The table lists the density and mean nearest-neighbour distance of 19 crystals that contain carbon, calculated with HSE06 in the unnamed plane-wave code. The mean atomic mass column is taken from the formulas rather than computed.

| crystal | mean atomic mass (u) | density (g/cm³) | mean nearest-neighbour distance (Å) |
|---|---|---|---|
| SiC (wurtzite) | 20.05 | 3.2 | 1.880 |
| CuSeCN (R3m) | 42.13 | 3.4 | 1.515 |
| BaC2 (C2/m) | 53.78 | 3.8 | 1.818 |
| TiCrSiC3 (P3m1) | 27.33 | 3.9 | 1.932 |
| Ti4CN3 (I4/mmm) | 30.69 | 5.4 | 2.089 |
| SiGe2SnC4 (I2_12_12_1) | 42.51 | 5.7 | 1.959 |
| VC (rock salt) | 31.48 | 6.0 | 2.054 |
| Zr2C (R-3m) | 64.82 | 6.3 | 2.285 |
| V2GaC (P6_3/mmc) | 45.90 | 6.6 | 2.166 |
| Ge3Pb2C (P3m1) | 107.38 | 7.4 | 2.319 |
| Sn4C3O (R-3m) | 65.86 | 7.9 | 2.341 |
| Nb4MoC2N3 (P-6m2) | 53.36 | 8.3 | 2.203 |
| HfTiC2 (R-3m) | 62.59 | 9.2 | 2.222 |
| Hf2AlC (R-3m) | 98.99 | 9.9 | 2.448 |
| NiPd5C2 (C2) | 76.85 | 10.2 | 1.972 |
| Ta2Nb2CN (P3m1) | 95.62 | 11.7 | 2.169 |
| Hf5NbC3 (P31m) | 113.49 | 11.7 | 2.235 |
| W3Mo2C5 (P-6m2) | 80.35 | 13.1 | 2.184 |
| HfTaC2 (R-3m) | 95.87 | 13.6 | 2.253 |

- In this set, the mean nearest-neighbour distance is largest for Hf2AlC (2.448 Å) and smallest for CuSeCN (1.515 Å).
- Broadly, a higher mean atomic mass goes with a larger mean nearest-neighbour distance in this set.
- Despite a mean atomic mass of 53.78 u, higher than the 30.69 u of Ti4CN3, BaC2 has a mean nearest-neighbour distance of 1.818 Å, which is smaller than the 2.089 Å of Ti4CN3.
- With almost equal mean atomic masses, 53.78 u for BaC2 and 53.36 u for Nb4MoC2N3, the two still differ clearly in mean nearest-neighbour distance: 1.818 Å against 2.203 Å.